Here we turn to 6 films with (11-20) faces, whose ionisation energy, electron affinity and minimum direct gap were calculated with HSEsol. All calculations were made in VASP 6.6.1, and the table below sets out the results. The crystal structures had been relaxed beforehand with another method, PBEsol.

```
crystal,crystal structure,film,ionisation energy (eV),electron affinity (eV),minimum direct gap (eV)
In4AsP3(11-20),–,"10 Å, As at the surface",5.53,4.02,1.66
MgHgTeSe(11-20),P3m1,6.7 Å,6.26,3.95,2.30
ZnHgSeS(11-20),P3m1,6.0 Å,6.38,3.92,2.47
Cd2HgSeS2(11-20),P3m1,4.2 Å,6.32,3.69,2.62
ScCuS2(11-20),P3m1,3.7 Å,6.08,3.33,2.83
Al2PN(11-20),P3m1,3.5 Å,6.42,2.86,3.67
```

The electron affinity spans a range from 2.86 eV for Al2PN(11-20) up to 4.02 eV for In4AsP3(11-20). If we arrange the crystals by electron affinity and then by minimum direct gap, the second sequence is the first read backwards, with no exception. If we separate the 3 crystals that contain selenium from the rest, the mean electron affinity is 3.85 eV in the first group and 3.40 eV in the second.